## Change in volume per atom, substitution energy and distance to the site's neighbours of point defects in crystals that contain scandium: calculated values

Calculations with PET-OMat-S+D3(BJ) in UPET were made for 9 point defects in crystals that contain scandium, and the change in volume per atom, substitution energy and distance to the site's neighbours obtained from them are listed below.

```
crystal    crystal structure                      defect  change in volume (%)  substitution energy (eV)  mean distance to neighbours (Å)
Sc2AlGaO6                 R3  Si-doped, cell of 40 atoms                 −1.72                     −1.25                             1.85
Sc2InN3                 Immm  Al-doped, cell of 30 atoms                 −1.57                      2.21                             2.15
ScAlN2                    Cm  Ti-doped, cell of 24 atoms                 −1.26                      0.54                             1.94
ScTaPb2O6               Amm2  Sb-doped, cell of 30 atoms                  0.20                      0.85                             2.05
ScZnAlO4                 R3m  Ga-doped, cell of 28 atoms                  0.27                      0.45                             1.90
Sc2S3                   Fddd  Se-doped, cell of 40 atoms                  0.53                      0.59                             2.66
ScN              zinc blende  Pb-doped, cell of 32 atoms                  1.29                      4.89                             2.22
ScAlGa2N4              P-42m  Pb-doped, cell of 32 atoms                  2.70                      3.15                             2.20
ScAlSe3                 P3m1  Pb-doped, cell of 35 atoms                  3.17                      1.75                             2.84
```

- Of all the crystals listed, Pb-doped ScN had the highest substitution energy and Si-doped Sc2AlGaO6 the lowest.
- In most cases, a crystal with a larger distance to the site's neighbours than another also had a higher substitution energy.
- This did not hold for Se-doped Sc2S3 and Al-doped Sc2InN3. The distance to the site's neighbours of Se-doped Sc2S3 was larger (2.66 Å against 2.15 Å), while its substitution energy was lower (0.59 eV against 2.21 eV).
- The tendency was likewise broken by Pb-doped ScAlSe3 when set beside Pb-doped ScN. Its distance to the site's neighbours was larger, 2.84 Å as opposed to 2.22 Å for Pb-doped ScN, while its substitution energy was lower, 1.75 eV as opposed to 4.89 eV.

Each defect was neutral, and its energy was taken relative to the pure elements with which atoms were exchanged.